**Change in volume per atom and distance to the site's neighbours for point defects in crystals that contain germanium**

Below you will find 8 point defects in crystals that contain germanium. Their change in volume per atom and distance to the site's neighbours were computed with GFN1-xTB in tblite.

| crystal | crystal structure | defect | change in volume (%) | mean distance to neighbours (Å) |
|---|---|---|---|---|
| Ge | R-3m | 12.5% Ga, +1.6% biaxial strain in the (111) plane | 1.3 | 2.546 |
| Ge3Sn2 | Cm | 5.56% Sb | 1.2 | 2.807 |
| Si3Ge | R3m | 4.17% Ga, +1% biaxial strain in the (0001) plane | 0.9 | 2.486 |
| Si5Ge3 | Cmm2 | 2.5% Ga | 0.4 | 2.530 |
| Ge3Sn | Pmn2_1 | As-doped, cell of 32 atoms | -0.8 | 2.558 |
| Si4Ge3Sn | Pmm2 | 25% P, +4.5% biaxial strain in the (010) plane | -1.9 | 2.520 |
| Si2Ge3Sn | P3m1 | 16.7% P | -2.5 | 2.485 |
| SiGe | P3m1 | B-doped, cell of 24 atoms | -3.6 | 2.216 |

Crystals with a larger change in volume per atom tend to have a larger distance to the site's neighbours as well, though not in every case. Compare Si3Ge with 4.17% Ga with As-doped Ge3Sn: Si3Ge with 4.17% Ga has a larger change in volume per atom (0.9 % versus -0.8 %), and still its distance to the site's neighbours of 2.486 Å is smaller than the 2.558 Å of As-doped Ge3Sn. Ge with 12.5% Ga comes out on top in change in volume per atom, at 1.3 %, while B-doped SiGe sits at the bottom with -3.6 %.